Table of density and volume per atom for crystals of three elements

Calculations with PBE in VASP 6.6.1 gave the density and volume per atom of 9 crystals of three elements. The table shows the results. The column for mean atomic mass does not come from the calculations. It is taken from the formula.

```
crystal   structure  density (g/cm³)  mean atomic mass (u)  volume per atom (Å³)
SrScH6           Pm             3.12                  17.3                  9.23
In2CdO4      spinel             6.64                  58.0                 14.50
ZnIn2O6       P-3m1             6.25                  43.4                 11.55
CrPdO2         R-3m             6.68                  47.6                 11.84
Zr4ZnPd       F-43m             7.08                  89.4                 20.98
HfSiO4        Fm-3m             4.98                  45.1                 15.04
CdHg3Se4       Amm2             6.97                 128.8                 30.66
AlGa2Sb3     P4/mmm             6.28                  88.6                 23.44
AlBiO4        F-43m             6.91                  50.0                 12.02
```

The density ranges from 3.12 g/cm³ for SrScH6 to 7.08 g/cm³ for Zr4ZnPd. In most cases, a higher mean atomic mass comes with a higher density. An exception is AlGa2Sb3. Its mean atomic mass of 88.6 u is higher than the 47.6 u of CrPdO2. Its density of 6.28 g/cm³ is lower than the 6.68 g/cm³ of CrPdO2. More room per atom explains why AlGa2Sb3 is less dense than CrPdO2. The volume per atom is 23.44 Å³ for AlGa2Sb3 and 11.84 Å³ for CrPdO2. This outweighs the heavier atoms of AlGa2Sb3.